Using VASP 6.6.1 at the PBEsol level, we calculated the ionisation energy and band gap of 17 films with (010) faces. The table summarizes the results.

| crystal | crystal structure | film | ionisation energy (eV) | band gap (eV) |
|---|---|---|---|---|
| ZrHfO4(010) | Pc | 15.7 Å | 7.31 | 3.724 |
| Ag2O3(010) | Fdd2 | 12.8 Å | 6.62 | 0.184 |
| ScOF(010) | P2_1/c | 7.7 Å | 3.89 | 2.735 |
| ZrS2(010) | P2_1/c | 6.3 Å | 4.40 | 0.844 |
| In3SbAsP(010) | Imm2 | 4.4 Å | 4.81 | 0.966 |
| Sc3GaIn2N6(010) | C2/m | 9.6 Å | 4.16 | 0.678 |
| AlBN2(010) | Cm | 4.0 Å | 4.83 | 1.057 |
| Li2ScBiS4(010) | C2/m | 5.7 Å | 4.97 | 0.705 |
| BiSb3Te5Se(010) | Cm | 8.5 Å | 4.80 | 0.749 |
| CsI3(010) | Pnma | 6.8 Å | 5.75 | 1.956 |
| ZnCdO2(010) | Pmc2_1 | 18.0 Å | 5.60 | 0.281 |
| NaLiS2(010) | C2/m | 6.9 Å | 4.52 | 0.880 |
| AlGaB2N4(010) | Cm | 7.1 Å | 5.31 | 2.072 |
| AlGaIn2As3P(010) | Cm | 10.3 Å | 5.10 | 0.821 |
| Si3Ge(010) | Imm2 | 12.8 Å, H-capped | 4.40 | 0.502 |
| Ga4Sb3As(010) | Cm | 10.6 Å | 4.60 | 0.470 |
| Ga3AsPN(010) | Cm | 3.7 Å | 5.60 | 1.966 |

The band gap varies without a discernible dependence on the ionisation energy. The ionisation energy spans from 3.89 eV for ScOF(010) to 7.31 eV for ZrHfO4(010).